The minimum optical phonon frequency and Poisson's ratio of crystals of space group F-43m

The table below lists the minimum optical phonon frequency and Poisson's ratio of 9 crystals of space group F-43m, all calculated with PBEsol in the unnamed plane-wave code.

\begin{tabular}{lrr}
\hline
crystal & min. optical phonon at Γ (cm⁻¹) & Poisson's ratio \\
\hline
HfTaAl4 & 107 & 0.22 \\
ZrNi4Cu & 117 & 0.30 \\
TiMnIrGe & 202 & 0.31 \\
MnCoIrGe & 182 & 0.36 \\
TiAlCuRh & 117 & 0.36 \\
InCu4Pd & 76 & 0.36 \\
TaCuW2 & 128 & 0.39 \\
ZrSiO4 & 49 & 0.41 \\
CoCuAgMo & 165 & 0.42 \\
\hline
\end{tabular}

Of all the crystals in the table, CoCuAgMo has the highest Poisson's ratio, 0.42, and HfTaAl4 the lowest, 0.22. One looks in vain here for a clear link between the minimum optical phonon frequency and the Poisson's ratio.